Below are mean nearest-neighbour distance and density of 11 crystals that contain tungsten, calculated with PET-OMAD-S using UPET 0.3.1. Mean atomic mass comes straight from the formula, not from the calculations.

| crystal | mean nearest-neighbour distance (Å) | mean atomic mass (u) | density (g/cm³) |
|---|---|---|---|
| W3S8 (Cmmm) | 2.3307 | 73.5 | 6.0 |
| Na2W3O9 (P-3m1) | 2.0321 | 53.0 | 7.2 |
| AgW3 (P2/m) | 2.6477 | 164.8 | 17.2 |
| BaCdWMoO8 (I-4) | 1.9126 | 54.8 | 6.4 |
| CsW2N6 (Fd-3m) | 2.1322 | 65.0 | 6.4 |
| Na2WO4 (spinel) | 1.9646 | 42.0 | 5.1 |
| TiW3 (Cmmm) | 2.7240 | 149.8 | 15.9 |
| Cr2WMoN4 (P3m1) | 2.0651 | 55.0 | 10.2 |
| WSb2 (Pa-3) | 2.7192 | 142.5 | 9.7 |
| WP2 (P6_3/mmc) | 2.2519 | 81.9 | 8.4 |
| MgZnW2O8 (P2) | 1.8782 | 48.8 | 7.4 |

The largest mean nearest-neighbour distance belongs to TiW3 (2.7240 Å) and the smallest to MgZnW2O8 (1.8782 Å). Where the mean atomic mass is higher, the mean nearest-neighbour distance is mostly larger as well. AgW3 breaks the pattern relative to TiW3, with a higher mean atomic mass (164.8 u vs 149.8 u) but a smaller mean nearest-neighbour distance (2.6477 Å vs 2.7240 Å).